**Volume per atom and density computed for a set of crystals of three elements**

The values of volume per atom and density shown here for 13 crystals of three elements were obtained from calculations with MACE-MPA-0, run in MACE 0.3.16. The mean atomic mass depends only on the formula of a crystal and is therefore not part of the calculated results.

```
crystal,structure,volume per atom (Å³),mean atomic mass (u),density (g/cm³)
GaInAs2,Pmn2_1,26.676,83.6,5.204
NaInTe2,I4/mcm,32.415,98.3,5.033
LaCu2Si2,I4/mmm,17.266,64.4,6.197
Si3Ge2C,P3m1,17.783,40.3,3.759
Cu4AuSn,C2,14.690,95.0,10.736
Cd3Se2S,Cmc2_1,28.891,87.9,5.051
GaIn2N3,P-3m1,11.867,56.9,7.962
ZrHfSe4,I-4m2,27.484,97.6,5.897
TiNbO4,Pca2_1,11.930,34.1,4.750
In2AgAu,P3m1,22.338,133.6,9.933
CaLi2Si,Heusler,18.072,20.5,1.885
Al3GaSb4,I2_12_12_1,29.870,79.7,4.431
Fe3Pd3Pt2,P-4m2,14.436,109.6,12.609
```

The density ranges from 1.885 g/cm³ for CaLi2Si to 12.609 g/cm³ for Fe3Pd3Pt2. As a rule, though not without exceptions, the mean atomic mass is higher for crystals whose density is higher. The tendency does not hold for GaIn2N3 and NaInTe2. Although the density of GaIn2N3 is higher (7.962 g/cm³ compared with 5.033 g/cm³), its mean atomic mass of 56.9 u is lower than the 98.3 u of NaInTe2. The lower density of NaInTe2 compared with GaIn2N3 comes entirely from the space its atoms occupy. Its volume per atom is 32.415 Å³, while that of GaIn2N3 is 11.867 Å³, and this difference is large enough to offset the heavier atoms of NaInTe2. The mean density is 3.947 g/cm³ for the 3 crystals that contain silicon and 7.161 g/cm³ for all other entries.